Calculations with MACE-MPA-0 in MACE yield the Young's modulus, Debye temperature and maximum zone-centre phonon frequency without LO shift of 9 crystals of three elements, which the table collects.

```
crystal,Young's modulus (GPa),elastic Debye temperature (K),"max. phonon at Γ, no LO shift (cm⁻¹)"
Ga6Bi5Sb (Pmm2),49.6,174,184.1
FeCoNi (I4mm),189.4,432,223.4
TiAl3Pt2 (P-3m1),101.2,269,294.6
CdZnS2 (R3m),57.2,261,305.3
TiTaSi2 (Immm),173.1,390,378.0
TiTaSi (Pnma),241.8,431,400.8
MnSbO3 (R3m),87.9,343,563.8
ZrCdO3 (cubic perovskite),123.4,384,595.0
AlIn3N4 (P-43m),152.7,422,621.5
```

- The highest Debye temperature in the table belongs to FeCoNi, the lowest Debye temperature to Ga6Bi5Sb.
- A higher Debye temperature is, for the most part, accompanied by a higher Young's modulus.
- Compare FeCoNi and TiTaSi: the first has the higher Debye temperature, 432 K against 431 K, but its Young's modulus is lower, 189.4 GPa against 241.8 GPa.